## Crystals of space group P6/mmm: c-axis Drude plasma energy and density of states near the Fermi level

This screening covers 9 crystals of space group P6/mmm. For each crystal, the c-axis Drude plasma energy and density of states near the Fermi level were computed at the PBEsol level using the unnamed plane-wave code.

| crystal | c-axis Drude plasma energy (eV) | DOS within 0.2 eV of the Fermi level (states/eV per atom) |
|---|---|---|
| LaPd2 | 3.51 | 0.61 |
| NiGe | 6.56 | 0.64 |
| BaSn5 | 5.77 | 0.48 |
| In2Ni3Ag | 6.44 | 0.79 |
| NbC2 | 10.48 | 0.44 |
| CaCu5 | 7.99 | 0.42 |
| Li5Y | 4.52 | 0.84 |
| ScC2 | 7.93 | 0.34 |
| YC2 | 6.97 | 0.41 |

C-axis Drude plasma energy and density of states near the Fermi level tend to move in opposite directions. Where the c-axis Drude plasma energy is higher, the density of states near the Fermi level is usually lower. Compare NiGe with BaSn5. The c-axis Drude plasma energy is 6.56 eV for NiGe and 5.77 eV for BaSn5. The density of states near the Fermi level, however, is 0.64 states/eV per atom for NiGe and 0.48 states/eV per atom for BaSn5, so that of NiGe is higher. In2Ni3Ag and LaPd2 form another exception. The c-axis Drude plasma energy of In2Ni3Ag (6.44 eV) is higher than that of LaPd2 (3.51 eV). The density of states near the Fermi level of In2Ni3Ag (0.79 states/eV per atom) is, however, higher than that of LaPd2 (0.61 states/eV per atom). Of all crystals listed, Li5Y has the highest density of states near the Fermi level (0.84 states/eV per atom). ScC2 has the lowest density of states near the Fermi level (0.34 states/eV per atom). 3 crystals in the table contain carbon. Their mean density of states near the Fermi level is 0.40 states/eV per atom. The remaining crystals average 0.63 states/eV per atom.